VASP 6.6.1 calculations with PBEsol give the elastic constant C44 and longitudinal speed of sound listed here for 12 crystals of space group I4/mmm.

\begin{tabular}{lrr}
\hline
crystal & C44 (GPa) & longitudinal speed of sound (km/s) \\
\hline
Al2Fe & 173 & 7.99 \\
ScNi2Si2 & 80 & 6.68 \\
Hf2TaC3 & 196 & 6.54 \\
TaAl3 & 110 & 6.40 \\
K2MgH4 & 15 & 5.45 \\
NiCu2Ru & 114 & 5.43 \\
BaO2 & 31 & 4.77 \\
ZnCd2N2 & 15 & 4.51 \\
Hf2Pd & 80 & 4.12 \\
Hf2Cu & 77 & 4.05 \\
Rb2NiO2 & 9 & 3.41 \\
Rb2PtH4 & 8 & 2.41 \\
\hline
\end{tabular}

Longitudinal speed of sound ranges from 2.41 km/s for Rb2PtH4 to 7.99 km/s for Al2Fe. The elastic constant C44 and the longitudinal speed of sound tend to rise together: a higher elastic constant C44 mostly comes with a higher longitudinal speed of sound. Hf2Pd does not fit this trend. Its elastic constant C44 is higher than that of K2MgH4 (80 GPa against 15 GPa), yet its longitudinal speed of sound is lower (4.12 km/s against 5.45 km/s). NiCu2Ru is also an exception. Its elastic constant C44 is higher than that of ScNi2Si2 (114 GPa against 80 GPa), yet its longitudinal speed of sound is lower (5.43 km/s against 6.68 km/s).